# Mean nearest-neighbour distance and surface energy in films with (100) faces, calculated values

Calculated data: mean nearest-neighbour distance and surface energy of 9 films with (100) faces. Method: SevenNet-l3i5. Program: SevenNet.

| crystal | crystal structure | film | mean nearest-neighbour distance (Å) | surface energy (J/m²) |
|---|---|---|---|---|
| Sn(100) | I4_1/amd | 8.9 Å | 3.152 | 0.3 |
| MgSiO3(100) | C2/m | 12.3 Å | 1.719 | 0.1 |
| CaPbO2(100) | Pmma | 7.4 Å | 2.271 | 0.3 |
| V8N(100) | P4_2/mnm | 4.3 Å | 2.185 | 2.3 |
| AlGa2N3(100) | Imm2 | 4.7 Å | 1.863 | 1.9 |
| ZrNiSi2(100) | Pmn2_1 | 5.8 Å | 2.438 | 1.3 |
| CoIrRu2(100) | I4/mmm | 3.7 Å | 2.387 | 1.9 |
| CoNiPt(100) | Imm2 | 5.3 Å | 2.398 | 2.4 |
| TiSi(100) | Cmmm | 7.3 Å | 2.641 | 1.4 |

The surface energy does not follow the mean nearest-neighbour distance in any clear way in these data. Similar mean nearest-neighbour distance does not mean similar surface energy here. ZrNiSi2(100) and CoNiPt(100) have 2.438 Å and 2.398 Å, but 1.3 J/m² and 2.4 J/m².